### Crystals that contain scandium: Young's modulus and minimum optical phonon frequency

The table holds the Young's modulus and minimum optical phonon frequency of 13 crystals that contain scandium. All values are my own calculations with PBEsol, run in the unnamed plane-wave code.

\begin{tabular}{lrrr}
\hline
crystal & structure & Young's modulus (GPa) & min. optical phonon at Γ (cm⁻¹) \\
\hline
YSc4N5 & R-3m & 365.47 & 116 \\
Y2Sc3N5 & Immm & 344.37 & 141 \\
LaSc2N3 & P-3m1 & 269.46 & 79 \\
ScAl3 & Cu3Au type & 173.97 & 241 \\
Y3ScGa4In4N12 & P3m1 & 173.20 & 85 \\
Sc2Al4FeGe2 & I4/mmm & 146.48 & 92 \\
Ba3Sc2O6 & I4/mmm & 124.53 & 68 \\
Sc2AgAuO4 & P-6m2 & 114.14 & 43 \\
LiScCo4Se8 & F-43m & 69.94 & 77 \\
LiScO2 & P4\_12\_12 & 54.71 & 80 \\
ScI3O9 & P6\_3 & 44.82 & 51 \\
ScGaAs2O8 & P-4 & 25.93 & 24 \\
Sc3GaP4 & Cm & 22.50 & 39 \\
\hline
\end{tabular}

Of all entries, YSc4N5 comes out with the highest Young's modulus (365.47 GPa), while Sc3GaP4 has the lowest (22.50 GPa). There is a tendency for the minimum optical phonon frequency to be higher in crystals whose Young's modulus is higher, but it does not hold for every pair. Compare LaSc2N3 with Sc2Al4FeGe2: the first has the higher Young's modulus (269.46 GPa against 146.48 GPa) and still the lower minimum optical phonon frequency (79 cm⁻¹ against 92 cm⁻¹). For the 4 entries that contain nitrogen, the mean Young's modulus comes to 288.12 GPa, compared with 86.34 GPa for all others. The Young's modulus hardly differs between ScAl3 (173.97 GPa) and Y3ScGa4In4N12 (173.20 GPa), while the minimum optical phonon frequency does, 241 cm⁻¹ against 85 cm⁻¹.

Whether all of these crystals can be made is not something these calculations show. Some of them have only been proposed on paper.